We consider 9 crystals of space group C2/m that contain carbon. Their density, volume per atom and formation energy, given in the table, are results of PBE calculations carried out in CP2K 2026.2.

```
crystal   density (g/cm³)  volume per atom (Å³)  formation energy (eV/atom)
W6C5                 16.0                10.958                       0.037
Ta3VC4               12.5                10.616                      −0.641
Ta2VMoC4             11.1                10.410                      −0.448
Ta2V2CN3             11.0                 9.779                      −1.010
Ta2Nb5C7              9.7                11.184                      −0.643
Mo6C5                 8.4                11.464                       0.008
Lu2C2O7               6.9                10.678                      −2.079
ZrCS                  4.9                15.353                      −0.584
Li2C3                 1.7                 9.692                       0.263
```

In this table, the density and the volume per atom show no clear relation to each other. For any crystal, the density is obtained by dividing the mean atomic mass by the volume per atom. Expressed in u and Å³, this ratio must be multiplied by 1.6605 to give g/cm³.